Calculations with SevenNet-l3i5 in SevenNet provided the mean nearest-neighbour distance, formation energy and density of 7 crystals that contain carbon, which are presented in the following table.

| crystal | structure | mean nearest-neighbour distance (Å) | formation energy (eV/atom) | density (g/cm³) |
|---|---|---|---|---|
| Zr2HfCN2 | P3m1 | 2.2824 | -1.52 | 8.955 |
| HfTiCN | P4/mmm | 2.2072 | -1.33 | 9.325 |
| Ti2TaC3 | P-6m2 | 2.1076 | -0.65 | 6.929 |
| HfAl4C4 | P-3m1 | 2.0436 | -0.35 | 5.216 |
| SiC | P6_3mc | 1.8941 | -0.27 | 3.173 |
| HfSi5SnC5 | P3m1 | 1.9705 | 0.14 | 5.199 |
| ZnGeSeC | I2_12_12_1 | 2.1324 | 0.20 | 5.403 |

ZnGeSeC shows the highest formation energy in the set, 0.20 eV/atom, while the lowest formation energy, -1.52 eV/atom, is found for Zr2HfCN2. Crystals with a higher formation energy tend to have a lower density, although the trend is not without exceptions. An exception is ZnGeSeC. Its formation energy (0.20 eV/atom) is higher than that of SiC (-0.27 eV/atom), yet its density, 5.403 g/cm³, is higher than the 3.173 g/cm³ of SiC.